Listed: 10 point defects in crystals that contain indium, with their distance to the site's neighbours and change in volume per atom from PBE calculations in VASP.

<table>
<tr><th>crystal</th><th>crystal structure</th><th>defect</th><th>mean distance to neighbours (Å)</th><th>change in volume (%)</th></tr>
<tr><td>In2SbAs</td><td>R3m</td><td>25% Se</td><td>2.80</td><td>2.20</td></tr>
<tr><td>GaIn3N4</td><td>Pm</td><td>8.33% Pb</td><td>2.24</td><td>1.41</td></tr>
<tr><td>Sc2GaIn3N6</td><td>P4mm</td><td>Cd-doped, cell of 48 atoms</td><td>2.43</td><td>0.81</td></tr>
<tr><td>InP</td><td>zinc blende</td><td>3.7% Sn</td><td>2.60</td><td>0.66</td></tr>
<tr><td>Sc3InN</td><td>P4/mmm</td><td>25% O, −0.5% biaxial strain in the (001) plane</td><td>2.25</td><td>-0.10</td></tr>
<tr><td>In2AsN</td><td>Pmn2_1</td><td>12.5% S, +2.4% biaxial strain in the (001) plane</td><td>2.67</td><td>-0.24</td></tr>
<tr><td>Ga5InAs6</td><td>Cm</td><td>10% Fe</td><td>2.40</td><td>-1.04</td></tr>
<tr><td>InMo3Te3</td><td>P6_3/m</td><td>16.7% Se</td><td>2.68</td><td>-1.66</td></tr>
<tr><td>CuInS2</td><td>I-42d</td><td>Al-doped, cell of 32 atoms</td><td>2.31</td><td>-1.88</td></tr>
<tr><td>Al2Ga2InSb5</td><td>R3m</td><td>Ge-doped, cell of 30 atoms</td><td>2.59</td><td>-1.92</td></tr>
</table>

Distance to the site's neighbours: maximum 2.80 Å (In2SbAs with 25% Se), minimum 2.24 Å (GaIn3N4 with 8.33% Pb). In this table, change in volume per atom and distance to the site's neighbours show no clear relation. Average distance to the site's neighbours of the 3 crystals that contain arsenic: 2.62 Å. Of the others: 2.44 Å.